The data set covers 6 point defects in crystals that contain oxygen. For each of them it gives the defect formation energy and maximum atomic spin moment, calculated with PBEsol using Quantum ESPRESSO.

```
crystal,crystal structure,defect,defect formation energy (eV),max. spin moment of an atom (μB)
TiVO4,Cmmm,"V vacancy, cell of 23 atoms",6.646,0.0
Mg3ZnO4,R-3m,"Zn vacancy, cell of 31 atoms",5.457,0.2
AlGaO3,R3c,"Al vacancy, cell of 39 atoms",12.347,0.3
ZnGaTlO4,R3m,"Tl vacancy, cell of 27 atoms",6.207,0.4
AlInCuO4,R3m,"Al-on-Cu antisite, cell of 28 atoms",-6.331,0.5
AlFeAs2O6,R3m,"O interstitial, cell of 41 atoms",0.115,3.7
```

A higher defect formation energy usually comes with a smaller maximum atomic spin moment in this table, with some exceptions. Not every pair follows this. The Al vacancy in AlGaO3 has a higher defect formation energy than the V vacancy in TiVO4, 12.347 eV against 6.646 eV, yet its maximum atomic spin moment is larger: 0.3 μB against 0.0 μB. A mean maximum atomic spin moment of 1.5 μB is found for the 3 crystals that contain aluminium, and one of 0.2 μB for all others. The largest maximum atomic spin moment in the table belongs to the O interstitial in AlFeAs2O6, at 3.7 μB, and the smallest to the V vacancy in TiVO4, at 0.0 μB.

For the defects, which are all neutral, energies are given relative to the pure elements as the source and sink of atoms.